This table gives the layer spacing, energy above the bulk and mean nearest-neighbour distance of 8 sheets that contain gallium. The values are results of calculations with PET-OMat-S+D3(BJ) in UPET.

\begin{tabular}{lrrrr}
\hline
crystal & form & layer spacing (Å) & energy above the bulk (J/m²) & mean nearest-neighbour distance (Å) \\
\hline
GaTlTeSe & 2 layers & 8.41 & 0.319 & 2.683 \\
Ga2InSe3 & 2 layers & 8.08 & 0.311 & 2.520 \\
Ga3SeS2 & 2 layers & 7.80 & 0.285 & 2.370 \\
GaIn5Te2Se4 & 2 layers & 8.37 & 0.316 & 2.667 \\
Ga3Te2Se & 2 layers & 7.28 & 0.294 & 2.525 \\
Ga3InSe4 & 2 layers & 8.05 & 0.308 & 2.495 \\
GaTe & 3 layers & 8.20 & 0.318 & 2.565 \\
GaIn3Se3S & 2 layers & 8.16 & 0.316 & 2.545 \\
\hline
\end{tabular}

The layer spacing spans a range from 7.28 Å for Ga3Te2Se to 8.41 Å for GaTlTeSe. On the whole, the layer spacing is larger where the energy above the bulk is higher. This is a tendency, not a law. Ga3Te2Se is an exception. Its energy above the bulk is higher than that of Ga3SeS2 (0.294 J/m² against 0.285 J/m²). Yet its layer spacing, 7.28 Å, is smaller than that of Ga3SeS2, 7.80 Å.